For 9 point defects in crystals that contain oxygen, the maximum atomic spin moment and maximum gap near the Fermi level given below were calculated with PBE using VASP.

<table>
<tr><th>crystal</th><th>crystal structure</th><th>defect</th><th>max. spin moment of an atom (μB)</th><th>max. gap near the Fermi level (eV)</th></tr>
<tr><td>Na2CoSnO4</td><td>C2/m</td><td>Sb-doped, cell of 32 atoms</td><td>2.4</td><td>0.23</td></tr>
<tr><td>HfNiO3</td><td>R-3</td><td>Hf vacancy, cell of 39 atoms</td><td>1.6</td><td>0.29</td></tr>
<tr><td>Ta2O5</td><td>Cmmm</td><td>5% P</td><td>0.4</td><td>0.55</td></tr>
<tr><td>MgZn4O5</td><td>R3m</td><td>Zn vacancy (site 1 of 4), cell of 29 atoms</td><td>0.3</td><td>1.06</td></tr>
<tr><td>HfGeO4</td><td>Cmmm</td><td>Ag-doped, cell of 24 atoms</td><td>0.3</td><td>1.41</td></tr>
<tr><td>Si3SnO8</td><td>Immm</td><td>Ag-doped, cell of 48 atoms</td><td>0.4</td><td>2.47</td></tr>
<tr><td>Zr2SiGeO8</td><td>I-4</td><td>Zr vacancy (site 1 of 2), cell of 23 atoms</td><td>0.6</td><td>3.14</td></tr>
<tr><td>K6Si2O7</td><td>P2_1/c</td><td>K vacancy (site 1 of 3), cell of 29 atoms</td><td>0.1</td><td>3.57</td></tr>
<tr><td>ZrHfSi2O8</td><td>I-4m2</td><td>Bi-doped, cell of 48 atoms</td><td>0.2</td><td>3.74</td></tr>
</table>

The K vacancy in K6Si2O7 has the smallest maximum atomic spin moment (0.1 μB), and Sb-doped Na2CoSnO4 the largest (2.4 μB). A larger maximum gap near the Fermi level tends to go with a smaller maximum atomic spin moment. Although the maximum gap near the Fermi level of the Zr vacancy in Zr2SiGeO8 is larger than that of the Zn vacancy in MgZn4O5 (3.14 eV against 1.06 eV), its maximum atomic spin moment is larger (0.6 μB against 0.3 μB).